We report the distance to the site's neighbours, maximum gap near the Fermi level and change in volume per atom of 9 molybdenum-doped crystals. Each value was calculated with PBEsol, as implemented in the unnamed code.

| crystal | crystal structure | defect | mean distance to neighbours (Å) | max. gap near the Fermi level (eV) | change in volume (%) |
|---|---|---|---|---|---|
| MgSe | zinc blende | Mo-doped, cell of 54 atoms | 2.5677 | 1.23 | 0.0 |
| TaNbN2 | Cm | Mo-doped, cell of 32 atoms | 2.2054 | 0.40 | −0.5 |
| Mg2TaN3 | C2/m | Mo-doped, cell of 36 atoms | 2.0893 | 0.83 | −0.6 |
| Ba2LaTaO6 | R-3 | Mo-doped, cell of 40 atoms | 1.9711 | 2.46 | −0.5 |
| Ta2O5 | Cmmm | Mo-doped, cell of 28 atoms | 1.9630 | 1.57 | −0.2 |
| Y3TaO7 | Cmcm | Mo-doped, cell of 44 atoms | 1.9598 | 1.93 | −0.4 |
| KLi4NbO5 | P-1 | Mo-doped, cell of 44 atoms | 1.9340 | 2.76 | −0.1 |
| YTaO4 | C2/c | Mo-doped, cell of 24 atoms | 1.8765 | 2.53 | −0.2 |
| LuAsO4 | I4_1/amd | Mo-doped, cell of 48 atoms | 1.8186 | 3.61 | 1.0 |

Mo-doped LuAsO4 has the largest maximum gap near the Fermi level in the table, and Mo-doped TaNbN2 has the smallest maximum gap near the Fermi level. A larger distance to the site's neighbours is, in most cases, accompanied by a smaller maximum gap near the Fermi level. The trend does not hold for Mo-doped MgSe and Mo-doped TaNbN2. Although the distance to the site's neighbours of Mo-doped MgSe is larger (2.5677 Å compared with 2.2054 Å), its maximum gap near the Fermi level is larger, at 1.23 eV against 0.40 eV. Separating the 6 crystals that contain oxygen from the rest gives a mean maximum gap near the Fermi level of 2.48 eV for this group and 0.82 eV for the remainder.